Minimum direct gap and electron affinity of films with (100) faces

Below are the minimum direct gap and electron affinity of 9 films with (100) faces. The values are results of HSE06 calculations carried out with VASP. The geometries were taken from earlier relaxations with PBE.

```
crystal        crystal structure    film  minimum direct gap (eV)  electron affinity (eV)
Sn4PbSe5(100)             I4/mmm   8.6 Å                     1.35                   3.620
MgZnTe2(100)              Pmn2_1   8.9 Å                     3.11                   3.050
Al3Sb2P(100)               I-4m2   8.5 Å                     1.56                   3.957
BiSbSe3(100)                Pnma  11.6 Å                     1.60                   4.246
GeSnO4(100)               Pmn2_1   9.3 Å                     1.88                   6.048
HfTiO4(100)                I-4m2   7.8 Å                     4.90                   3.331
TaAs(100)                 I4_1md   3.5 Å                     0.54                   4.647
ScAlO3(100)                 C2/m  12.5 Å                     6.26                   1.529
MgPbO2(100)               P4/nmm   9.6 Å                     2.32                   3.353
```

The electron affinity and the minimum direct gap tend to change in opposite directions: crystals with a larger electron affinity mostly have a smaller minimum direct gap. This does not hold for GeSnO4(100) and Sn4PbSe5(100): GeSnO4(100) has the larger electron affinity of the two, 6.048 eV compared with 3.620 eV, while its minimum direct gap of 1.88 eV is larger than the 1.35 eV of Sn4PbSe5(100). Separating the 4 crystals that contain oxygen from the others gives mean minimum direct gaps of 3.84 eV and 1.63 eV, respectively.